## Crystals of space group Im-3m: lattice parameter a, density and formation energy

The table holds calculated lattice parameter a, density and formation energy. It covers 6 crystals of space group Im-3m. The method is BEEF-vdW, and the program is VASP 6.6.1.

```
crystal	a (Å)	density (g/cm³)	formation energy (eV/atom)
Ga4FeIr3	6.06	13.6	-0.30
MnGa4Ir3	6.08	13.4	-0.27
Ga4NiIr3	6.09	13.5	-0.34
YAl4Ni3	6.27	5.0	-0.10
Ga4CoIr3	6.07	13.6	-0.33
Y3Al4Ni	6.98	4.2	-0.22
```

The formation energy ranges from -0.34 eV/atom for Ga4NiIr3 to -0.10 eV/atom for YAl4Ni3. The densities mostly run against the formation energies. A crystal with a higher formation energy usually has a lower density. Ga4FeIr3 and Ga4NiIr3 are one exception to this. The formation energy of Ga4FeIr3 is higher (-0.30 eV/atom against -0.34 eV/atom). Its density is higher (13.6 g/cm³ against 13.5 g/cm³). For the 3 crystals that contain nickel, the formation energy averages -0.22 eV/atom. For all others it averages -0.30 eV/atom.